## How point defects in crystals that contain tellurium compare in maximum gap near the Fermi level, change in volume per atom and distance to the site's neighbours

For 12 point defects in crystals that contain tellurium, we calculated the maximum gap near the Fermi level, change in volume per atom and distance to the site's neighbours with PBE, using GPAW, and gathered the results in the table.

```
crystal     crystal structure                                                              defect  max. gap near the Fermi level (eV)  change in volume (%)  mean distance to neighbours (Å)
Cd2TeS                  P-4m2                                          As-doped, cell of 32 atoms                               0.360                 -1.48                           2.6144
MgCd2Te2S                Imm2                       10% Al, +2% biaxial strain in the (100) plane                               0.594                 -0.68                           2.5234
WTeO6                     R-3  Mo-doped, +1% biaxial strain in the (0001) plane, cell of 32 atoms                               1.493                 -0.05                           1.9084
MgCd5Te3S3                 Pm                                                              10% Al                               0.679                  0.28                           2.5940
CdTe                      R3m                       25% Cl, +1% biaxial strain in the (111) plane                               0.487                  0.50                           2.8412
Li2AlGaTe4                I-4                                                            6.25% Br                               1.174                  0.60                           2.7699
ZnCdTe2                   R3m                                                              25% Mn                               0.589                  0.70                           2.7401
GeSnTeSe                  R3m                                                            14.3% Br                               0.446                  1.20                           3.1608
K2Te             antifluorite                                           I-doped, cell of 24 atoms                               1.870                  3.25                           3.7575
Zn2TeSe                  P3m1                                                              25% Al                               0.337                  3.44                           2.6053
Cs2Na2TeS                P4mm                                          Sb-doped, cell of 24 atoms                               1.234                  4.63                           3.2291
ZnTe                    I-4m2                      25% I, −1.2% biaxial strain in the (001) plane                               0.927                  6.71                           2.8928
```

Look down the table and a trend appears: crystals whose distance to the site's neighbours is larger usually have a change in volume per atom that is larger. Compare CdTe with 25% Cl with Zn2TeSe with 25% Al. CdTe with 25% Cl has a larger distance to the site's neighbours, 2.8412 Å against 2.6053 Å, and still its change in volume per atom, at 0.50 %, is smaller than that of Zn2TeSe with 25% Al, at 3.44 %.